For 7 crystals that contain strontium, effective electron mass and minimum direct gap were computed at the WC level using GPAW and are summarized in the table. Crystal structures were relaxed beforehand with PBEsol. The mean atomic masses listed are formula-based values, not calculation results.

| crystal | structure | electron mass (mₑ) | mean atomic mass (u) | minimum direct gap (eV) |
|---|---|---|---|---|
| SrTe | rock salt | 0.36 | 107.61 | 2.39 |
| Sr4As2O | I4/mmm | 0.25 | 73.76 | 1.18 |
| Ba2SrTeO6 | R-3 | 0.48 | 58.59 | 3.56 |
| Sr2NiPtO6 | P-3m1 | 1.24 | 52.50 | 1.10 |
| Ba2SrSO6 | Fm-3m | 0.50 | 49.03 | 3.66 |
| Sr2TiSnO6 | I4/m | 0.63 | 43.78 | 3.08 |
| SrCaO2 | P-6m2 | 0.76 | 39.92 | 3.31 |

The data show a general trend of mean atomic mass falling with increasing effective electron mass. Compared with Sr2TiSnO6, Sr2NiPtO6 has a larger effective electron mass (1.24 mₑ against 0.63 mₑ), while its mean atomic mass is higher (52.50 u against 43.78 u). The effective electron mass of Sr2NiPtO6, 1.24 mₑ, is the maximum of the set. The minimum, 0.25 mₑ, belongs to Sr4As2O. It is not established by these calculations that all listed crystals can be synthesised, and some of them exist only as models.